Calculations with EAM in LAMMPS have now been completed for 6 crystals of space group Cm that contain molybdenum, and the table presents the resulting lattice parameter b and volume per atom. Unlike the other columns, the mean atomic mass was not calculated but derived from the formula.

| crystal | mean atomic mass (u) | b (Å) | volume per atom (Å³) |
|---|---|---|---|
| TaW2Mo2 | 148.11 | 3.18 | 16.187 |
| TaW3Mo3 | 145.76 | 4.50 | 16.078 |
| TaW3Mo2 | 154.06 | 4.50 | 16.151 |
| TaWMo3 | 130.53 | 4.50 | 16.093 |
| Ta2WMo2 | 147.53 | 4.54 | 16.534 |
| Ta2W2Mo | 165.11 | 4.55 | 16.576 |

Where the volume per atom is larger, the mean atomic mass is usually higher too. One departure from the trend concerns Ta2WMo2 and TaW3Mo2. With a volume per atom of 16.534 Å³, Ta2WMo2 lies above TaW3Mo2 at 16.151 Å³, but its mean atomic mass, 147.53 u, is lower than that of TaW3Mo2, 154.06 u. At the upper end of the range, Ta2W2Mo reaches a volume per atom of 16.576 Å³. At the lower end stands TaW3Mo3, with 16.078 Å³.